Here we look at 12 point defects in crystals that contain tantalum. For each one, the table gives the density of states near the Fermi level and substitution energy, calculated with PBEsol using VASP.

| crystal | crystal structure | defect | DOS within 0.4 eV of the Fermi level (states/eV per atom) | substitution energy (eV) |
|---|---|---|---|---|
| Ta2W2Mo | R3m | Ag-doped, cell of 35 atoms | 0.58 | 2.52 |
| TaWN2 | P-6m2 | P-doped, cell of 36 atoms | 0.39 | 2.11 |
| TaNbC2 | C2/m | Cr-doped, cell of 32 atoms | 0.35 | 1.88 |
| Ta6SiGe | Pm-3 | In-doped, cell of 32 atoms | 0.90 | 1.52 |
| TaMoN | P4/nmm | C-doped, cell of 24 atoms | 0.28 | 1.23 |
| Ta2NbAl12W | Pmmm | Cd-doped, cell of 32 atoms | 0.20 | 0.77 |
| TaC | NiAs type | Mo-doped, cell of 36 atoms | 0.44 | 0.74 |
| TaRu | R-3m | Nb-doped, cell of 32 atoms | 1.11 | 0.13 |
| HfTa4C5 | C2/m | B-doped, cell of 30 atoms | 0.28 | 0.00 |
| TiTaNb2C4 | P2/m | Hf-doped, cell of 32 atoms | 0.33 | -0.59 |
| Ti2TaNbRu4 | R-3m | Zr-doped, cell of 32 atoms | 1.03 | -0.86 |
| Ta2AgSb3 | P-4m2 | Pt-doped, cell of 24 atoms | 0.51 | -1.14 |

The substitution energy runs from -1.14 eV for Pt-doped Ta2AgSb3 up to 2.52 eV for Ag-doped Ta2W2Mo. In this table, the density of states near the Fermi level and the substitution energy are not related in any clear way. The 3 crystals that contain tungsten have a mean substitution energy of 1.80 eV. For the others, the mean is 0.32 eV. The defect energies are for neutral defects, with atoms exchanged with the pure elements.